Mean nearest-neighbour distance, minimum direct gap, ionisation energy and electron affinity, films that contain titanium

This table gives 11 films that contain titanium with their mean nearest-neighbour distance, minimum direct gap, ionisation energy and electron affinity, calculated in CP2K with LDA.

<table>
<tr><th>crystal</th><th>crystal structure</th><th>film</th><th>mean nearest-neighbour distance (Å)</th><th>minimum direct gap (eV)</th><th>ionisation energy (eV)</th><th>electron affinity (eV)</th></tr>
<tr><td>ZrTiO4(001)</td><td>P2/c</td><td>7.7 Å</td><td>1.917</td><td>2.372</td><td>6.356</td><td>3.98</td></tr>
<tr><td>KLaTi2O6(100)</td><td>I-42m</td><td>10.9 Å</td><td>1.978</td><td>2.381</td><td>6.564</td><td>4.18</td></tr>
<tr><td>TiO2(101)</td><td>–</td><td>10 Å, O at the surface</td><td>1.824</td><td>2.037</td><td>6.919</td><td>4.88</td></tr>
<tr><td>TiSiO4(100)</td><td>Cmmm</td><td>6.2 Å</td><td>1.740</td><td>3.461</td><td>8.140</td><td>4.94</td></tr>
<tr><td>Ti2SeO3(001)</td><td>–</td><td>9 Å, Se at the surface</td><td>1.905</td><td>1.795</td><td>6.655</td><td>5.15</td></tr>
<tr><td>Ti3SeO5(001)</td><td>–</td><td>14 Å, Se at the surface</td><td>1.876</td><td>1.793</td><td>6.650</td><td>5.28</td></tr>
<tr><td>Ti2SO3(001)</td><td>–</td><td>9 Å, S at the surface</td><td>1.886</td><td>2.086</td><td>7.179</td><td>5.33</td></tr>
<tr><td>Ti3SO5(001)</td><td>–</td><td>14 Å, S at the surface</td><td>1.863</td><td>2.077</td><td>7.184</td><td>5.44</td></tr>
<tr><td>TiSnS4(110)</td><td>Imma</td><td>7.5 Å</td><td>2.362</td><td>0.538</td><td>6.160</td><td>5.62</td></tr>
<tr><td>Ti3Sn3Se2S10(110)</td><td>–</td><td>8 Å, Se at the surface</td><td>2.383</td><td>0.517</td><td>6.182</td><td>5.67</td></tr>
<tr><td>TiSnO4(010)</td><td>Cmmm</td><td>10.0 Å</td><td>1.943</td><td>1.557</td><td>7.470</td><td>5.91</td></tr>
</table>

Minimum direct gap is largest for TiSiO4(100) (3.461 eV) and smallest for Ti3Sn3Se2S10(110) (0.517 eV). A larger electron affinity generally goes with a smaller minimum direct gap here, though not in every case. Compare TiSiO4(100) and ZrTiO4(001). TiSiO4(100) has a larger electron affinity (4.94 eV vs 3.98 eV), but its minimum direct gap is larger: 3.461 eV vs 2.372 eV. The same holds for Ti2SO3(001) and TiO2(101), with 5.33 eV and 4.88 eV for electron affinity, and 2.086 eV and 2.037 eV for minimum direct gap. So Ti2SO3(001) combines the larger electron affinity with the larger minimum direct gap. Crystals that contain tin (3 of them) average 0.871 eV in minimum direct gap. The others average 2.250 eV. Electron affinity is almost the same for TiO2(101) and TiSiO4(100), 4.88 eV and 4.94 eV, while minimum direct gap differs clearly: 2.037 eV against 3.461 eV.